This table lists the surface energy and work function of 12 films with (110) faces. All values were calculated with PBE in VASP 6.6.1.

```
crystal,crystal structure,film,surface energy (J/m²),work function (eV)
In(110),bcc,10.7 Å,0.29,3.724
Fe3Si(110),Fm-3m,4.0 Å,2.20,4.643
Tl2WCl6(110),Fm-3m,10.7 Å,0.06,4.626
Mo5As4(110),I4/m,6.8 Å,1.05,4.185
MgHgS2(110),P4/mmm,16.3 Å,0.21,4.817
Hf3TiC2N2(110),P4mm,9.1 Å,1.43,3.011
MnGa(110),P4/mmm,13.4 Å,1.38,4.551
NiRu3(110),Cmc2_1,9.0 Å,2.99,4.774
TiRu(110),CsCl type,13.1 Å,2.56,4.411
Ti2ZnPd(110),P4mm,6.8 Å,1.65,4.364
TiAl(110),P4/mmm,6.0 Å,1.69,4.032
AuPt(110),P4/mmm,8.0 Å,1.30,5.522
```

The largest work function belongs to AuPt(110) (5.522 eV). The smallest work function belongs to Hf3TiC2N2(110) (3.011 eV). Sort the crystals by the surface energy, and the work function shows no clear pattern.